### Crystals of four elements: effective electron mass, density and volume per atom

Here are 8 crystals of four elements with their effective electron mass, density and volume per atom. These values come from PBEsol calculations run in Quantum ESPRESSO 7.5.

```
crystal,structure,electron mass (mₑ),density (g/cm³),volume per atom (Å³)
Cs2NaYCl6,Fm-3m,1.4,3.241,30.25
Na2YTe2F,Cmmm,0.3,4.068,27.83
AlGa2InS6,R3,0.1,4.219,18.64
Ca2TiGeN4,I-4,1.0,3.890,13.70
Zr2TiGeO8,Cm,1.6,4.559,13.08
BaCaTi2O6,Pmm2,0.7,5.017,12.22
Al2GaInN4,I-4,0.2,5.182,11.80
GaIn2B5N8,Pm,0.5,5.236,9.23
```

As a rough rule, crystals with a higher density here tend to have a smaller volume per atom, though not in every case. For Na2YTe2F and Ca2TiGeN4, the density is 4.068 g/cm³ and 3.890 g/cm³, and the volume per atom is 27.83 Å³ and 13.70 Å³. Here the crystal with the higher density has the larger volume per atom, against the tendency. Na2YTe2F is denser than Ca2TiGeN4 despite having the larger volume per atom. With a mean atomic mass of 68.18 u against 32.09 u, the heavier atoms explain the difference.